Calculations with PBEsol in Quantum ESPRESSO 7.5 provide the ionisation energy, minimum direct gap, surface energy and mean nearest-neighbour distance of the 10 films that contain oxygen shown in the table below.

\begin{tabular}{lrrrrrr}
\hline
crystal & crystal structure & film & ionisation energy (eV) & minimum direct gap (eV) & surface energy (J/m²) & mean nearest-neighbour distance (Å) \\
\hline
MgO(110) & rock salt & 8.9 Å & 4.703 & 2.09 & 2.316 & 2.035 \\
Zn2GeO4(110) & I-42d & 12.6 Å & 7.524 & 2.12 & 0.907 & 1.813 \\
ZrTiO4(010) & P2/c & 15.4 Å & 7.937 & 3.31 & 0.701 & 1.912 \\
YOF(100) & P4/nmm & 5.7 Å & 4.690 & 3.90 & 1.176 & 2.225 \\
TiSnO4(100) & Pmn2\_1 & 9.2 Å & 6.388 & 1.48 & 1.505 & 1.890 \\
ZnCdO2(11-20) & R3m & 6.7 Å & 5.788 & 0.88 & 0.745 & 1.956 \\
YScO3(010) & P2\_1/m & 7.5 Å & 4.877 & 3.50 & 1.197 & 2.054 \\
KLaTiO4(100) & P4/nmm & 3.8 Å & 5.365 & 3.70 & 0.726 & 2.057 \\
ZrO2(001) & I4\_1/amd & 5.3 Å & 5.939 & 3.73 & 1.218 & 2.064 \\
TiO2(001) & Pbcn & 7.3 Å & 6.670 & 2.19 & 1.329 & 1.847 \\
\hline
\end{tabular}

At the extremes of the table are YOF(100), whose minimum direct gap of 3.90 eV is the largest minimum direct gap listed, and ZnCdO2(11-20), whose minimum direct gap of 0.88 eV is the smallest minimum direct gap. As a rule, though with some exceptions, the crystals with a larger mean nearest-neighbour distance are also those with a larger minimum direct gap.

One departure concerns ZnCdO2(11-20) and Zn2GeO4(110). With a mean nearest-neighbour distance of 1.956 Å, ZnCdO2(11-20) exceeds Zn2GeO4(110) (1.813 Å), while its minimum direct gap, at 0.88 eV, is smaller than that of Zn2GeO4(110), at 2.12 eV. A similar exception is presented by MgO(110) and ZrTiO4(010). Of the two, MgO(110) has the larger mean nearest-neighbour distance (2.035 Å and 1.912 Å, respectively), while its minimum direct gap of 2.09 eV is nonetheless smaller than the value of 3.31 eV obtained for ZrTiO4(010).